The table below lists the longitudinal speed of sound, maximum zone-centre phonon frequency without LO shift, bulk modulus and volume per atom of 10 crystals of space group P2/m, all calculated with SevenNet-l3i5 in SevenNet 0.13.0.

| crystal | longitudinal speed of sound (km/s) | max. phonon at Γ, no LO shift (cm⁻¹) | bulk modulus (GPa) | volume per atom (Å³) |
|---|---|---|---|---|
| CoNi2IrSi8 | 5.54 | 368.7 | 150.8 | 13.712 |
| Y3Sc2AlN6 | 7.73 | 615.6 | 169.3 | 12.747 |
| FeCo2Pt | 5.15 | 253.6 | 217.6 | 12.622 |
| FeCo2Ni | 5.36 | 281.1 | 157.1 | 11.179 |
| Mn3Co2Pt5 | 4.25 | 274.9 | 171.2 | 14.055 |
| SiGe5 | 4.88 | 336.1 | 69.2 | 23.102 |
| ZrCrAgSe4 | 3.30 | 254.8 | 44.7 | 23.782 |
| FeCo2Pd | 5.64 | 269.6 | 198.2 | 12.558 |
| YSc4GaN6 | 8.30 | 651.9 | 188.6 | 11.842 |
| TiMo3N4 | 7.61 | 533.6 | 308.5 | 10.089 |

- Among these crystals, ZrCrAgSe4 has the lowest bulk modulus, 44.7 GPa, while TiMo3N4 has the highest bulk modulus, 308.5 GPa.
- A lower bulk modulus is usually found in the crystals with a larger volume per atom, although not in every case.
- Compare FeCo2Pt with FeCo2Ni. Although FeCo2Pt has a larger volume per atom (12.622 Å³ versus 11.179 Å³), its bulk modulus is higher (217.6 GPa versus 157.1 GPa).
- Averaged over the 3 crystals that contain nitrogen, the bulk modulus is 222.1 GPa. For the remaining crystals the average is 144.1 GPa.
- In FeCo2Ni 157.1 GPa, FeCo2Pd 198.2 GPa, FeCo2Pt 217.6 GPa a single element steps down its group while the rest stays the same. The bulk modulus rises steadily along this series.